### Crystals of 5 elements: volume per atom and transverse speed of sound

We ran PET-OMat-S calculations in UPET for 17 crystals of 5 elements. The table shows the resulting volume per atom and transverse speed of sound.

```
crystal               volume per atom (Å³)  transverse speed of sound (km/s)
ScAl2Ga2InN6 (Cm)                   12.514                             4.008
Nb3Co3Si2GeSn (Pm)                  15.762                             2.692
Zn3Al3AsP2S3 (Cm)                   20.977                             3.417
Si4Ge4SnPbC2 (Cm)                   20.029                             2.724
ZrHfTiAlN (Pmma)                    16.157                             3.394
K4Na2Al2AsP3 (Cm)                   26.353                             2.657
Al5Ga6InSb9As3 (Cm)                 28.884                             2.468
ZrTa2Nb2WN6 (P-6)                   11.770                             3.849
GaAgHg2Se2S2 (Fmm2)                 26.312                             1.620
NiPdPt2Ir4Si8 (Cm)                  14.519                             2.716
NaGaHg2Se3S (Cm)                    28.259                             1.464
AlGaIn2As3P (Pmm2)                  25.713                             2.613
Mg4GaInAg2S8 (Amm2)                 23.328                             2.343
AlInCdTe2S2 (C2)                    30.407                             1.869
CaMgGaAgSe4 (I-4)                   28.405                             1.615
V3Co3Si2GeSn (Pm)                   14.349                             2.956
AlGa2In5As2N6 (Imm2)                17.010                             2.786
```

On the whole, the transverse speed of sound is lower in crystals whose volume per atom is larger. Zn3Al3AsP2S3 and NiPdPt2Ir4Si8 go against this tendency. Zn3Al3AsP2S3 has the larger volume per atom (20.977 Å³ against 14.519 Å³), but its transverse speed of sound is higher (3.417 km/s against 2.716 km/s). The mean transverse speed of sound is 1.566 km/s for the 3 crystals that contain selenium. It is 2.892 km/s for all other entries. Of all entries, ScAl2Ga2InN6 has the highest transverse speed of sound, 4.008 km/s. NaGaHg2Se3S has the lowest one, 1.464 km/s.